# Results for crystals that contain arsenic: minimum direct gaps

We start with 10 crystals that contain arsenic. Their minimum direct gaps were calculated with LDA in ABINIT 10.8.3, and the table shows the results. Before these calculations, the structures had been relaxed with another method, PBEsol. The mean atomic mass was not obtained from the calculations but simply worked out from each formula.

| crystal | minimum direct gap (eV) | mean atomic mass (u) |
|---|---|---|
| AlInAs2 (P-4m2) | 0.5 | 72.9 |
| GaIn2AsP2 (I-4m2) | 0.2 | 72.7 |
| Al2GaAs3 (I-4m2) | 1.1 | 58.1 |
| ScAlAs2 (P3m1) | 1.6 | 55.4 |
| MgSiAs2 (I-42d) | 1.1 | 50.6 |
| AlBAs2 (P-4m2) | 0.6 | 46.9 |
| Al4SbAsP2 (Pmm2) | 0.6 | 45.8 |
| Al2AsP (P3m1) | 1.8 | 40.0 |
| Na3AsS4 (P-43m) | 2.6 | 34.0 |
| NaAsF4 (Cmcm) | 4.5 | 29.0 |

As a rule, though not without exceptions, the crystals whose minimum direct gap is larger have a lower mean atomic mass. One exception is worth pointing out: ScAlAs2 has a larger minimum direct gap than Al4SbAsP2 (1.6 eV against 0.6 eV), but its mean atomic mass is higher, 55.4 u compared with 45.8 u. NaAsF4 stands out with the largest minimum direct gap in the table (4.5 eV), while the smallest minimum direct gap belongs to GaIn2AsP2 (0.2 eV).